# Band gaps computed for crystals that contain gallium

9 crystals that contain gallium were calculated with TASK in GPAW. The table gives their band gaps. Before the calculations, each structure was relaxed using PBE. The mean atomic mass is derived from the composition alone, not from the calculations.

| crystal | structure | band gap (eV) | mean atomic mass (u) |
|---|---|---|---|
| GaInN2 | R3m | 0.9 | 53.14 |
| Ga2InN3 | Immm | 1.3 | 49.38 |
| Ga2Tl2Te3Se | Cmcm | 1.5 | 126.25 |
| Sc2GaN3 | P-3m1 | 1.6 | 33.61 |
| Ga3InN4 | P-43m | 1.8 | 47.50 |
| AlGaIn2S6 | R3 | 2.0 | 51.87 |
| Ga4N3F3 | C2 | 2.3 | 37.79 |
| Ga2O3 | R-3c | 3.9 | 37.49 |
| AlGaO3 | Cm | 4.8 | 28.94 |

- The band gap ranges from 0.9 eV for GaInN2 to 4.8 eV for AlGaO3.
- As a rule, the entries with higher mean atomic masses show smaller band gaps.
- Counterexample: AlGaIn2S6, mean atomic mass 51.87 u, band gap 2.0 eV, against Sc2GaN3, mean atomic mass 33.61 u, band gap 1.6 eV. The mean atomic mass is higher for AlGaIn2S6, the band gap larger.
- 5 entries contain nitrogen. Their band gap averages 1.6 eV, compared with 3.0 eV for the others.